The table below covers 9 crystals that contain nickel and gives the mean nearest-neighbour distance and density of states near the Fermi level of each. PBEsol calculations in SIESTA supply every value.

```
crystal	structure	mean nearest-neighbour distance (Å)	DOS within 0.2 eV of the Fermi level (states/eV per atom)
NiCuSn8	C222	2.717	0.39
NiAu	WC type	2.675	1.40
NbNiSi2Ge2	F222	2.663	0.64
Ba2NiPtSe6	P-3m1	2.648	0.44
Ni3Sb4	C2/m	2.596	0.49
TiNi	CsCl type	2.571	1.33
Ni4Mo	I4/m	2.500	1.02
AlNi	CsCl type	2.485	0.41
ZnNi3N	Pm-3m	2.009	0.65
```

NiAu has the highest density of states near the Fermi level in the table, at 1.40 states/eV per atom, and NiCuSn8 has the lowest, at 0.39 states/eV per atom. In these data, the density of states near the Fermi level does not follow the mean nearest-neighbour distance in any clear way. With mean nearest-neighbour distances of 2.596 Å and 2.571 Å, Ni3Sb4 and TiNi are almost alike in this respect. Their densities of states near the Fermi level, 0.49 states/eV per atom and 1.33 states/eV per atom, are not.